Worked example: density of states near the Fermi level and formation energy of crystals of four elements

This table gives calculated values of density of states near the Fermi level and formation energy for 7 crystals of four elements. The calculations were done with PBEsol in Quantum ESPRESSO. Unlike the other columns, the mean atomic mass is simply worked out from the formula of each crystal.

| crystal | structure | DOS within 0.2 eV of the Fermi level (states/eV per atom) | formation energy (eV/atom) | mean atomic mass (u) |
|---|---|---|---|---|
| La2PtGeO6 | R-3 | 0.45 | -2.191 | 64 |
| Ti3Nb2CN4 | R3m | 0.36 | -1.478 | 40 |
| Ti4In2CO | P-3m1 | 0.55 | -1.101 | 56 |
| CoNi2PtSi4 | Pm | 0.27 | -0.642 | 60 |
| Fe2CoNi2Pt3 | Cmmm | 0.64 | -0.167 | 109 |
| AlIn3Sb3As | R3m | 0.49 | -0.016 | 101 |
| InNi3Au3Sn | Pmm2 | 0.82 | 0.158 | 125 |

The formation energy ranges from -2.191 eV/atom for La2PtGeO6 up to 0.158 eV/atom for InNi3Au3Sn. In most cases, a crystal whose formation energy is higher also has a higher mean atomic mass. Not every pair follows this. The mean atomic mass of Ti4In2CO (56 u) is lower than that of La2PtGeO6 (64 u), even though Ti4In2CO has a higher formation energy, -1.101 eV/atom against -2.191 eV/atom. Splitting the table in two is useful here: the 3 crystals that contain nickel average -0.217 eV/atom in formation energy, and the others average -1.196 eV/atom.